**Calculated maximum gap near the Fermi level and substitution energy for point defects in crystals that contain sulfur**

The table lists 11 point defects in crystals that contain sulfur. For each, it gives the maximum gap near the Fermi level and substitution energy. All values were calculated with r2SCAN in GPAW 26.7.0.

```
crystal	crystal structure	defect	max. gap near the Fermi level (eV)	substitution energy (eV)
Cu2ZnSnS4	I-4	Y-doped, cell of 32 atoms	0.633	-3.25
Zn2HgS3	P3m1	P-doped, cell of 36 atoms	0.620	1.68
MnGa2S4	I-4	Pb-doped, cell of 35 atoms	1.060	1.87
MgZn5Te3S3	P3m1	I-doped, cell of 36 atoms	0.920	1.80
PtS	P4_2/mmc	In-doped, cell of 32 atoms	0.322	0.24
BiSb3Te3S3	–	Mg-doped, sheet, cell of 20 atoms	0.869	-1.67
Zn3SeS2	P3m1	Cd-doped, cell of 36 atoms	1.942	0.57
SnSeS	I4_1md	In-doped, cell of 24 atoms	0.827	0.38
ZnHgS2	P3m1	In-doped, cell of 36 atoms	0.715	1.16
CdHgS2	P-4m2	Au-doped, cell of 32 atoms	0.303	2.61
Cd6SeS5	Cm	Zn-doped, cell of 36 atoms	1.495	-0.27
```

There is no clear trend between the maximum gap near the Fermi level and the substitution energy. High and low values are mixed. The mean substitution energy is 1.82 eV for the 3 crystals that contain mercury. It is -0.04 eV for the remaining ones.